**Calculated elastic constant C13 and bulk modulus of crystals of two elements**

This table contains calculated elastic constant C13 and bulk modulus for 18 crystals of two elements. Method: PBEsol. Code: VASP 6.6.1.

| crystal | C13 (GPa) | bulk modulus (GPa) |
|---|---|---|
| CsCl (CsCl type) | 12.61 | 18.7 |
| NaHg2 (P6/mmm) | 17.18 | 33.3 |
| BeTe (wurtzite) | 23.44 | 60.1 |
| YAg2 (I4/mmm) | 68.79 | 87.9 |
| CaCu5 (P6/mmm) | 77.78 | 105.5 |
| In3Pd2 (P-3m1) | 68.09 | 108.5 |
| ZnAg (P4/mmm) | 113.17 | 114.2 |
| Zr2Pd (I4/mmm) | 111.00 | 135.3 |
| NbAl2 (P6/mmm) | 81.39 | 139.6 |
| Hf2Au (I4/mmm) | 125.02 | 147.9 |
| Al2Fe (I4/mmm) | 111.06 | 156.4 |
| HgPt (P4/mmm) | 160.37 | 178.6 |
| Al2Ru (I4/mmm) | 117.33 | 179.5 |
| Au3Pd (P-6m2) | 132.74 | 180.2 |
| FePd (WC type) | 123.79 | 194.4 |
| NbP (WC type) | 157.22 | 199.5 |
| NbNi4 (I4/m) | 196.95 | 229.9 |
| CoMo2 (I4/mcm) | 196.91 | 286.2 |

Crystals with a higher elastic constant C13 tend to have a higher bulk modulus. A deviation: HgPt has elastic constant C13 160.37 GPa and bulk modulus 178.6 GPa, while FePd has elastic constant C13 123.79 GPa and bulk modulus 194.4 GPa. Although the elastic constant C13 of HgPt is higher, its bulk modulus is lower. CoMo2 has the highest bulk modulus in the table, 286.2 GPa. The lowest is that of CsCl, 18.7 GPa.